The table below lists the gap between filled and empty levels and substitution energy of 8 point defects in crystals that contain oxygen, calculated with PBE in CP2K.

| crystal | crystal structure | defect | gap between filled and empty levels (eV) | substitution energy (eV) |
|---|---|---|---|---|
| In2CdO4 | spinel | Zr-doped, cell of 28 atoms | 0.00 | -4.589 |
| HfSi2SnO8 | I-4m2 | Sc-doped, cell of 48 atoms | 0.00 | -4.432 |
| HfGeO4 | Cmmm | Si-doped, cell of 24 atoms | 1.50 | -2.597 |
| Ba3SrNb2O9 | P-3m1 | Ta-doped, cell of 30 atoms | 2.99 | -1.185 |
| Mg3ZnO4 | C2/m | Cu-doped, cell of 32 atoms | 1.62 | 1.642 |
| Zn2SiO4 | I-42d | Au-doped, cell of 28 atoms | 0.43 | 4.578 |
| InGaZnO4 | R3m | N-doped, cell of 28 atoms | 0.00 | 4.793 |
| SiGe3O8 | Cmmm | Sb-doped, cell of 48 atoms | 0.00 | 6.089 |

The 3 crystals that contain silicon have a mean gap between filled and empty levels of 0.14 eV, against 1.22 eV for the remaining crystals. The gap between filled and empty levels does not appear to follow the substitution energy in any consistent way across this set of crystals. Energies are reported for neutral defects, the atoms being exchanged with the pure elements.